This table contains density of states near the Fermi level and Fermi velocity of 19 crystals that contain rhodium, computed at the PBEsol level with FLEUR. The geometries used here were obtained from an earlier relaxation with r2SCAN.

```
crystal      structure  DOS within 0.2 eV of the Fermi level (states/eV per atom)  mean Fermi velocity (×10⁵ m/s)
Al2RhIr         P4/mmm                                                       0.28                            4.45
LiZn2Rh        Heusler                                                       0.31                            8.64
PtRhSi    half-Heusler                                                       0.33                            8.93
LiIn2Rh        Heusler                                                       0.37                            8.94
LiGa2Rh        Heusler                                                       0.39                            8.23
CuRh2Sn        Heusler                                                       0.40                            5.06
Al2PtRh         P4/mmm                                                       0.40                            5.81
RhIrWMo           Pmmm                                                       0.50                            6.95
NbAlRh2         P4/mmm                                                       0.55                            5.68
InRh         CsCl type                                                       0.57                            3.81
TaAlRhRu          P4mm                                                       0.59                            4.35
LiSc2Rh        Heusler                                                       0.64                            3.95
TaRh            P4/nmm                                                       0.85                            3.37
VRh2Sn          I4/mmm                                                       0.91                            2.22
HfRh3       Cu3Au type                                                       0.92                            4.19
CoCuRhIr          P3m1                                                       1.01                            3.31
PtRh2Mo           Pmm2                                                       1.07                            3.46
RhRu           WC type                                                       1.10                            4.57
AuRh3             Cmmm                                                       1.70                            3.08
```

The highest density of states near the Fermi level in the table is found for AuRh3 (1.70 states/eV per atom), the lowest for Al2RhIr (0.28 states/eV per atom). Crystals with a higher Fermi velocity mostly have a lower density of states near the Fermi level. An exception is seen for RhIrWMo and Al2RhIr: RhIrWMo has the higher Fermi velocity of the two (6.95 ×10⁵ m/s against 4.45 ×10⁵ m/s), yet its density of states near the Fermi level is higher (0.50 states/eV per atom against 0.28 states/eV per atom).

Some of these crystals exist only on paper, and whether all of them can be made is not shown by calculations of this kind.